This entry collects the density of states near the Fermi level and maximum atomic spin moment of 12 films with (111) faces. All values come from LDA calculations run in FLEUR. Atomic positions and cells were taken from a prior relaxation with PBE.

```
crystal        crystal structure                     film  DOS within 0.2 eV of the Fermi level (states/eV per atom)  max. spin moment of an atom (μB)
FeNi3(111)            Cu3Au type                    4.1 Å                                                       1.26                             2.808
Co(111)                      fcc                   10.1 Å                                                       1.21                             1.724
CoNi(111)                      –   8 Å, Ni at the surface                                                       1.45                             1.666
Ni3Au2(111)                    –  10 Å, Au at the surface                                                       1.30                             0.672
La2CeSn9(111)                  –   8 Å, La at the surface                                                       0.94                             0.757
Ni3Ag2(111)                    –  10 Å, Ag at the surface                                                       1.26                             0.662
CeY2Sn9(111)                   –    8 Å, Y at the surface                                                       0.91                             0.805
CoRh(111)                      –   8 Å, Rh at the surface                                                       1.66                             1.769
Fe2Ni3(111)                    –  10 Å, Fe at the surface                                                       1.47                             2.372
Ni(111)                      fcc                   10.2 Å                                                       1.89                             0.675
CoRu(111)                      –   8 Å, Ru at the surface                                                       1.69                             1.134
Fe3Pt(111)            Cu3Au type                    4.3 Å                                                       1.41                             2.778
```

Plotted against each other, the maximum atomic spin moment and the density of states near the Fermi level of these crystals scatter without a clear trend.